This table brings together 10 films with (100) faces and their ionisation energy, band gap and electron affinity. The numbers come from PW91 calculations run in Quantum ESPRESSO 7.5. For the geometry, we relied on structures that had already been relaxed with PBEsol.

| crystal | crystal structure | film | ionisation energy (eV) | band gap (eV) | electron affinity (eV) |
|---|---|---|---|---|---|
| RbC2N3(100) | Pbcm | 8.6 Å | 6.3 | 4.541 | 1.7 |
| RbAuS(100) | Cmcm | 16.5 Å | 4.2 | 1.884 | 2.3 |
| Si2CN4(100) | Aea2 | 13.8 Å | 6.6 | 3.761 | 2.9 |
| Bi2SeO2(100) | I4/mmm | 3.9 Å | 5.0 | 1.568 | 3.4 |
| Cs2NF(100) | – | 7 Å, Cs at the surface | 4.1 | 0.699 | 3.4 |
| Pb2SeS(100) | P4/nmm | 8.6 Å | 4.5 | 1.033 | 3.5 |
| ZrTiO4(100) | – | 10 Å, O at the surface | 6.4 | 2.412 | 4.0 |
| Al5As3P2(100) | Imm2 | 7.9 Å | 5.6 | 1.269 | 4.3 |
| Zr5Ti5Se2O18(100) | – | 10 Å, Se at the surface | 6.9 | 2.133 | 4.8 |
| GeO2(100) | P4_32_12 | 10.0 Å | 8.4 | 3.120 | 5.2 |

The ionisation energy ranges from 4.1 eV for Cs2NF(100) up to 8.4 eV for GeO2(100). A larger band gap mostly goes with a higher ionisation energy here, although the trend is not strict. Not all crystals follow this pattern. The band gap is larger for RbC2N3(100) (4.541 eV) than for Zr5Ti5Se2O18(100) (2.133 eV), whereas the ionisation energy of RbC2N3(100) (6.3 eV) is lower than that of Zr5Ti5Se2O18(100) (6.9 eV).